Films with (001) faces: ionisation energy, minimum direct gap and electron affinity

Below you'll find 13 films with (001) faces with their ionisation energy, minimum direct gap and electron affinity. These are calculated values. The method was PBEsol, run in VASP.

```
crystal	crystal structure	film	ionisation energy (eV)	minimum direct gap (eV)	electron affinity (eV)
Sr4H7F(001)	–	14 Å, F at the surface	4.1	2.985	1.13
HfNb2O6(001)	P4_2/mnm	4.5 Å	4.7	1.777	3.10
Si(001)	diamond	14.9 Å, H-capped	4.9	0.848	4.02
La2SO6(001)	C2/c	15.9 Å	4.9	4.107	0.96
LiScTe4(001)	P2_1/c	13.9 Å	4.9	0.536	4.40
AgAsO2(001)	C2	6.3 Å	5.2	2.286	2.94
Na2Li3I5(001)	–	15 Å, Na at the surface	5.6	4.094	1.54
MgTi2O5(001)	Cmcm	15.0 Å	6.1	2.613	3.90
AlGaInN3(001)	P2_1	9.8 Å	6.2	1.621	4.54
LaTaO4(001)	C2/m	14.2 Å	6.2	3.701	2.72
Ag2SeO4(001)	Fddd	9.4 Å	6.3	0.589	5.71
KBrO4(001)	I4_1/a	9.8 Å	7.6	3.287	4.34
NaIO4(001)	I4_1/a	11.7 Å	8.2	2.014	6.21
```

Crystals with a larger electron affinity mostly have a smaller minimum direct gap. It is a tendency, not a strict rule. Compare KBrO4(001) with HfNb2O6(001). KBrO4(001) has the larger electron affinity of the two, 4.34 eV against 3.10 eV. Its minimum direct gap is still larger, 3.287 eV against 1.777 eV. A further case is NaIO4(001) next to Si(001). The electron affinity is 6.21 eV for NaIO4(001) and 4.02 eV for Si(001), which makes it larger for NaIO4(001). The minimum direct gap of NaIO4(001), at 2.014 eV, is still larger than that of Si(001), at 0.848 eV.